Band gaps in a set of crystals that contain oxygen

For 7 crystals that contain oxygen, the band gaps were calculated with optB88-vdW using VASP 6.6.1, and the results are collected in the table below. Structural relaxation was carried out separately, with PBEsol, before the present calculations were run. Mean atomic masses are included for reference. They are fixed by the composition and do not come from the calculations.

\begin{tabular}{lrr}
\hline
crystal & band gap (eV) & mean atomic mass (u) \\
\hline
HfTiO4 (I4\_1md) & 2.4 & 48.39 \\
MgCoHg2O4 (Cm) & 0.0 & 68.55 \\
Sr2ZrHfO6 (I4/m) & 4.0 & 54.09 \\
ScCuSO (R3m) & 0.3 & 39.14 \\
BiPO4 (Cmmm) & 0.0 & 50.66 \\
Ce2HfO6 (P-3m1) & 1.7 & 61.64 \\
Ba3Nb2O8 (R-3m) & 4.7 & 55.83 \\
\hline
\end{tabular}

In this table the mean atomic mass and the band gap vary without any obvious connection to one another.